**Worked example: surface energy and maximum atomic spin moment for films that contain nickel**

We consider 11 films that contain nickel. For each of them, surface energy and maximum atomic spin moment were calculated with PBEsol, using SIESTA.

```json
[
  {"crystal": "MnNiTe2(10-10)", "crystal structure": "P-3m1", "film": "3.5 Å", "surface energy (J/m²)": 0.681, "max. spin moment of an atom (μB)": 4.10},
  {"crystal": "FeNi2Pt(110)", "crystal structure": "Pmmm", "film": "6.3 Å", "surface energy (J/m²)": 2.398, "max. spin moment of an atom (μB)": 3.10},
  {"crystal": "Fe3Ni(111)", "crystal structure": "Cu3Au type", "film": "4.0 Å", "surface energy (J/m²)": 2.833, "max. spin moment of an atom (μB)": 2.73},
  {"crystal": "CoNiPt(110)", "crystal structure": "I4mm", "film": "9.3 Å", "surface energy (J/m²)": 2.716, "max. spin moment of an atom (μB)": 1.99},
  {"crystal": "CoNi(001)", "crystal structure": "Pmmn", "film": "4.3 Å", "surface energy (J/m²)": 3.834, "max. spin moment of an atom (μB)": 1.89},
  {"crystal": "CoNi4(100)", "crystal structure": "C2/m", "film": "3.5 Å", "surface energy (J/m²)": 3.058, "max. spin moment of an atom (μB)": 1.81},
  {"crystal": "CoNiCu4(11-20)", "crystal structure": "R-3m", "film": "3.8 Å", "surface energy (J/m²)": 1.656, "max. spin moment of an atom (μB)": 1.79},
  {"crystal": "Ni2Cu2Ru(001)", "crystal structure": "C2/m", "film": "8.1 Å", "surface energy (J/m²)": 2.458, "max. spin moment of an atom (μB)": 0.76},
  {"crystal": "Ni3Pd(110)", "crystal structure": "Pmmm", "film": "8.3 Å", "surface energy (J/m²)": 2.212, "max. spin moment of an atom (μB)": 0.75},
  {"crystal": "SrNiO2(001)", "crystal structure": "Cmcm", "film": "5.6 Å", "surface energy (J/m²)": 1.229, "max. spin moment of an atom (μB)": 0.68},
  {"crystal": "NiCu(11-20)", "crystal structure": "R-3m", "film": "6.3 Å", "surface energy (J/m²)": 2.829, "max. spin moment of an atom (μB)": 0.54}
]
```

The surface energy ranges from 0.681 J/m² for MnNiTe2(10-10) to 3.834 J/m² for CoNi(001). So CoNi(001) has the highest value, and MnNiTe2(10-10) has the lowest. Sorting by the surface energy does not put the maximum atomic spin moment in any clear order. The two quantities appear unrelated here. Two crystals can match in the surface energy and still differ in the maximum atomic spin moment. For Fe3Ni(111) and NiCu(11-20) the surface energies are 2.833 J/m² and 2.829 J/m². The maximum atomic spin moments are 2.73 μB and 0.54 μB.